Results for crystals of the WC type: density and lattice parameter c

This table summarises the density and lattice parameter c of 13 crystals of the WC type. Each value comes from a PBEsol calculation run in SIESTA.

| crystal | density (g/cm³) | c (Å) |
|---|---|---|
| CdPb | 10.1 | 5.2916 |
| HgPb | 12.9 | 5.0696 |
| LiPb | 7.6 | 4.6490 |
| ZnPb | 9.5 | 4.3620 |
| FePt | 15.4 | 4.3090 |
| RuOs | 17.7 | 4.2877 |
| LiPd | 7.0 | 4.1425 |
| InCu | 8.6 | 4.1354 |
| NiCu | 9.5 | 4.0832 |
| AlCu | 5.7 | 4.0626 |
| AlP | 2.9 | 3.0560 |
| NbN | 8.3 | 2.8623 |
| AlN | 3.8 | 2.5849 |

Sorting the table by density shows the lattice parameter c generally increasing as well, with some exceptions. NiCu and LiPb go against this tendency. NiCu has the higher density (9.5 g/cm³ against 7.6 g/cm³), yet its lattice parameter c is smaller (4.0832 Å against 4.6490 Å).